### Crystals of three elements: mean nearest-neighbour distance and density of states near the Fermi level

Using r2SCAN in the unnamed plane-wave code, the mean nearest-neighbour distance and density of states near the Fermi level were calculated for 17 crystals of three elements, and the results are tabulated below.

| crystal | mean nearest-neighbour distance (Å) | DOS within 0.2 eV of the Fermi level (states/eV per atom) |
|---|---|---|
| TaPdSi (P-62m) | 2.50 | 0.76 |
| TiVC (R3m) | 2.04 | 0.83 |
| InSiB (P6_3/mmc) | 2.40 | 0.23 |
| Y5AuTe4 (I4/m) | 2.96 | 0.33 |
| Zn3Ni3Ge2 (Pmm2) | 2.49 | 0.37 |
| Hf3CN2 (Immm) | 2.27 | 0.24 |
| LiGaAu (half-Heusler) | 2.61 | 0.42 |
| Sr2Cu3O5 (Cmmm) | 2.05 | 0.31 |
| SmLuIn2 (Heusler) | 3.28 | 2.27 |
| V2AlN (P6_3/mmc) | 2.17 | 0.63 |
| AlCuAg (Imm2) | 2.60 | 0.21 |
| TiAl2Ni (P4/mmm) | 2.56 | 0.46 |
| LaHfN2 (R-3m) | 2.35 | 0.26 |
| TaRuGe (P-6m2) | 2.59 | 0.47 |
| CdCuO2 (P3m1) | 2.01 | 0.83 |
| AlCo2Si2 (P-3m1) | 2.27 | 0.28 |
| GaCuTe2 (I4_1/amd) | 2.77 | 0.52 |

No clear link between the density of states near the Fermi level and the mean nearest-neighbour distance appears in these data.